Computed distance to the site's neighbours and substitution energy of point defects in crystals that contain germanium

All 11 point defects in crystals that contain germanium in the table were run through MACE with MACE-MPA-0 to obtain their distance to the site's neighbours and substitution energy.

| crystal | crystal structure | defect | mean distance to neighbours (Å) | substitution energy (eV) |
|---|---|---|---|---|
| Si3Ge4Sn | Pmm2 | C-doped, cell of 32 atoms | 2.1272 | 1.408 |
| Ru4Si3Ge | R3 | Bi-doped, cell of 32 atoms | 2.8662 | 3.177 |
| Ti8Si7Ge | Pmmm | Ga-doped, cell of 32 atoms | 2.7719 | 0.255 |
| Ti2Si3Ge | P2 | Bi-doped, cell of 36 atoms | 2.8107 | 1.946 |
| ZnGeAs2 | I-42d | Se-doped, cell of 32 atoms | 2.5924 | -0.136 |
| MnAlGe | P4/nmm | Ni-doped, cell of 24 atoms | 2.6026 | 0.598 |
| HfGeO4 | Cmmm | Sb-doped, cell of 24 atoms | 2.0341 | 0.552 |
| Si5GeN8 | I-4 | Ga-doped, cell of 28 atoms | 1.9342 | 2.207 |
| Y2SiGeO7 | Cm | N-doped, cell of 33 atoms | 1.7528 | 4.762 |
| Mg2SiGeN4 | P2_1 | Al-doped, cell of 32 atoms | 1.8821 | 1.159 |
| SiGeN2O | P2_1 | B-doped, cell of 30 atoms | 1.5640 | 1.628 |

No clear relation between substitution energy and distance to the site's neighbours shows up in this table. Of all entries, Bi-doped Ru4Si3Ge comes out with the largest distance to the site's neighbours (2.8662 Å) and B-doped SiGeN2O with the smallest distance to the site's neighbours (1.5640 Å). The 3 crystals that contain oxygen have a mean distance to the site's neighbours of 1.7836 Å, against 2.4484 Å for the rest. For the defect energies, atoms are exchanged with the pure elements and the defects are neutral.